## Table of band gaps: crystals of space group I4/mmm that contain oxygen

Calculated values of band gaps follow for 13 crystals of space group I4/mmm that contain oxygen. Method: LAK. Program: VASP 6.6.1. Relaxation of the structures was done first, with r2SCAN. Mean atomic mass is not a calculated result. It follows from the formula.

| crystal | mean atomic mass (u) | band gap (eV) |
|---|---|---|
| Ca2CuCl2O2 | 35 | 0.00 |
| Ba3In2O6 | 67 | 1.56 |
| Mg2CuCl2O2 | 31 | 0.00 |
| Ta2O5 | 63 | 2.33 |
| Ti2Pb3O7 | 69 | 2.07 |
| Ti3Bi4O12 | 62 | 2.23 |
| Sr2MnO4 | 42 | 1.33 |
| CsO2 | 55 | 0.00 |
| Y2GeO4 | 45 | 0.00 |
| Hf2Pb3O7 | 91 | 2.69 |
| Sr2VO4 | 41 | 0.00 |
| Ba3PtO4 | 84 | 2.26 |
| Zr2Pb3O7 | 76 | 2.65 |

Crystals with a larger band gap mostly have a higher mean atomic mass as well. Ta2O5 goes against this. Its band gap is larger than that of Ti2Pb3O7 (2.33 eV against 2.07 eV), yet its mean atomic mass is lower (63 u against 69 u). The same holds for Ti3Bi4O12 compared with Ba3In2O6. The band gap of Ti3Bi4O12, 2.23 eV, is larger than the 1.56 eV of Ba3In2O6, yet its mean atomic mass, 62 u, is lower than 67 u.